A comparison of surface energy, mean nearest-neighbour distance, minimum direct gap and ionisation energy among films with (11-20) faces that contain fluorine

For each of 8 films with (11-20) faces that contain fluorine, we calculated the surface energy, mean nearest-neighbour distance, minimum direct gap and ionisation energy with r2SCAN, using VASP.

| crystal | crystal structure | film | surface energy (J/m²) | mean nearest-neighbour distance (Å) | minimum direct gap (eV) | ionisation energy (eV) |
|---|---|---|---|---|---|---|
| KAsF6(11-20) | R-3 | 3.7 Å | 0.13 | 1.862 | 6.788 | 9.89 |
| RbAsF6(11-20) | R-3 | 11.4 Å | 0.12 | 1.892 | 6.444 | 9.91 |
| CsAsF6(11-20) | R-3 | 11.1 Å | 0.10 | 1.914 | 6.553 | 9.71 |
| CsSbF6(11-20) | R-3 | 3.8 Å | 0.12 | 2.039 | 6.543 | 9.81 |
| LuF3(11-20) | P-3m1 | 3.9 Å | 0.34 | 2.143 | 7.345 | 9.19 |
| NaBiF4(11-20) | R-3m | 8.0 Å | 0.30 | 2.235 | 4.878 | 6.68 |
| PbClF(11-20) | P6_3/mmc | 4.3 Å | 0.25 | 2.448 | 4.524 | 7.19 |
| LaSeF(11-20) | P6_3/mmc | 8.4 Å | 0.80 | 2.573 | 2.475 | 5.21 |

Where the ionisation energy is higher, the surface energy is usually lower. The rule does not hold for every pair. Although KAsF6(11-20) has the higher ionisation energy (9.89 eV, compared with 9.71 eV for CsAsF6(11-20)), its surface energy of 0.13 J/m² is higher than the 0.10 J/m² of CsAsF6(11-20). For the other crystals the mean surface energy is 0.36 J/m², whereas the 3 crystals that contain arsenic average 0.12 J/m².